# Band gap and maximum zone-centre phonon frequency without LO shift of crystals that contain cadmium

Listed below are 14 crystals that contain cadmium with their band gap and maximum zone-centre phonon frequency without LO shift, as obtained from PBEsol calculations in VASP. No calculation is required for the mean atomic mass, which is fixed by the formula.

| crystal | band gap (eV) | mean atomic mass (u) | max. phonon at Γ, no LO shift (cm⁻¹) |
|---|---|---|---|
| K2CdCl4 (I4/mmm) | 3.22 | 47.49 | 262.38 |
| Ga2CdO4 (spinel) | 1.70 | 45.12 | 692.85 |
| ZnCd3S4 (P-43m) | 1.20 | 66.36 | 298.21 |
| Li2CdGe (Heusler) | 0.00 | 49.73 | 333.02 |
| SrHf2CdO6 (Fm-3m) | 0.00 | 65.30 | 895.30 |
| CdHg4Te5 (R3m) | 0.00 | 155.28 | 148.49 |
| AlCd2 (I4/mmm) | 0.00 | 83.93 | 266.53 |
| CdHgS2 (P4/mmm) | 0.00 | 94.28 | 257.14 |
| Cd2Pd (I4/mcm) | 0.00 | 110.41 | 217.19 |
| Cd2Rh (P4/mmm) | 0.00 | 109.24 | 228.87 |
| Li2CdSb (Heusler) | 0.00 | 62.01 | 292.78 |
| CdSiN2 (R3m) | 0.00 | 42.13 | 1064.08 |
| LiLaCdP2 (Pmmm) | 0.00 | 64.04 | 376.27 |
| Cd5HgTe4Se2 (P3m1) | 0.00 | 119.25 | 185.28 |

In general, a higher mean atomic mass goes with a lower maximum zone-centre phonon frequency without LO shift in this table, although the relation does not hold for every pair. Against this tendency, the maximum zone-centre phonon frequency without LO shift of SrHf2CdO6 (895.30 cm⁻¹) is higher than that of K2CdCl4 (262.38 cm⁻¹), even though the mean atomic mass of SrHf2CdO6 (65.30 u) is higher than that of K2CdCl4 (47.49 u).